Table of mean nearest-neighbour distance, effective electron mass and formation energy for crystals of space group P4/mmm

Calculations with PBE in the unnamed code gave the mean nearest-neighbour distance, effective electron mass and formation energy of 13 crystals of space group P4/mmm, which are listed in the table. The column of mean atomic mass was derived from the chemical formula alone and was not calculated.

<table>
<tr><th>crystal</th><th>mean nearest-neighbour distance (Å)</th><th>mean atomic mass (u)</th><th>electron mass (mₑ)</th><th>formation energy (eV/atom)</th></tr>
<tr><td>Ba2NaTa3O10</td><td>2.12</td><td>63</td><td>0.425</td><td>-2.8340</td></tr>
<tr><td>Ba3Ti2SnO9</td><td>2.18</td><td>51</td><td>0.672</td><td>-2.7782</td></tr>
<tr><td>Ba2ZrTiO6</td><td>2.20</td><td>51</td><td>0.644</td><td>-3.1790</td></tr>
<tr><td>La2YAlO6</td><td>2.13</td><td>49</td><td>0.820</td><td>-3.0558</td></tr>
<tr><td>Sr2ZrSnO6</td><td>2.23</td><td>48</td><td>0.315</td><td>-2.7061</td></tr>
<tr><td>HfTiGe2O6</td><td>2.11</td><td>47</td><td>0.265</td><td>-2.0158</td></tr>
<tr><td>BaCaZr2O6</td><td>2.25</td><td>46</td><td>0.519</td><td>-3.2007</td></tr>
<tr><td>TaAlGe2O6</td><td>2.03</td><td>45</td><td>0.257</td><td>-1.9444</td></tr>
<tr><td>La2ScAlO6</td><td>2.09</td><td>45</td><td>0.678</td><td>-3.2769</td></tr>
<tr><td>CaZr2SnO6</td><td>2.24</td><td>44</td><td>0.717</td><td>-2.7145</td></tr>
<tr><td>La2YSc3O9</td><td>2.19</td><td>43</td><td>0.789</td><td>-3.2304</td></tr>
<tr><td>Li6BiAs</td><td>2.76</td><td>41</td><td>0.351</td><td>-0.6018</td></tr>
<tr><td>MnZnF4</td><td>2.22</td><td>33</td><td>0.433</td><td>-2.2079</td></tr>
</table>

- Li6BiAs came out with the highest formation energy (-0.6018 eV/atom), while La2ScAlO6 had the lowest (-3.2769 eV/atom).
- In most pairs of crystals, the one with the larger effective electron mass had the lower formation energy.
- An example that did not follow was CaZr2SnO6 against BaCaZr2O6. The effective electron mass was 0.717 mₑ for CaZr2SnO6 and 0.519 mₑ for BaCaZr2O6, yet the formation energy of CaZr2SnO6 (-2.7145 eV/atom) was higher than that of BaCaZr2O6 (-3.2007 eV/atom).
- La2YAlO6 compared with La2ScAlO6 is an exception too. Although the effective electron mass of La2YAlO6 is larger (0.820 mₑ against 0.678 mₑ), its formation energy is higher: -3.0558 eV/atom against -3.2769 eV/atom.
- The 3 crystals that contain lanthanum had a mean formation energy of -3.1877 eV/atom, the others one of -2.4182 eV/atom.